Crystals that contain cobalt: volume per atom, longitudinal speed of sound and transverse speed of sound

This table gives calculated values of the volume per atom, longitudinal speed of sound and transverse speed of sound for 9 crystals that contain cobalt, with every calculation done in the unnamed plane-wave code at the PBEsol level.

| crystal | volume per atom (Å³) | longitudinal speed of sound (km/s) | transverse speed of sound (km/s) |
|---|---|---|---|
| LiScCo4Se8 (F-43m) | 18.9 | 4.49 | 2.110 |
| ThAl4Co (Cmcm) | 17.6 | 5.60 | 3.257 |
| Nb5VCoRh (Pmm2) | 15.7 | 6.12 | 3.187 |
| Ti2CoW (P4/mmm) | 14.1 | 5.39 | 2.619 |
| Ti3Al3CoIr2Ru3 (Imm2) | 13.4 | 6.47 | 3.692 |
| Al2InFe3Co6 (Immm) | 11.7 | 6.33 | 3.397 |
| TaCo5 (C2/m) | 11.3 | 5.72 | 3.004 |
| NaCoO2 (R-3m) | 9.3 | 7.35 | 4.268 |
| Co2C (Pnnm) | 8.8 | 7.40 | 3.815 |

The transverse speed of sound ranges from 2.110 km/s for LiScCo4Se8, which has the lowest transverse speed of sound, up to 4.268 km/s for NaCoO2, which has the highest transverse speed of sound. Crystals with a higher transverse speed of sound tend to have a higher longitudinal speed of sound as well, although this is a general tendency and not a strict rule. ThAl4Co does not follow this trend, however: its transverse speed of sound is higher than that of Nb5VCoRh (3.257 km/s against 3.187 km/s), yet its longitudinal speed of sound, 5.60 km/s, is lower than the 6.12 km/s of Nb5VCoRh. However, such calculations say nothing about whether all of these crystals can be made, and some exist only as theoretical structures.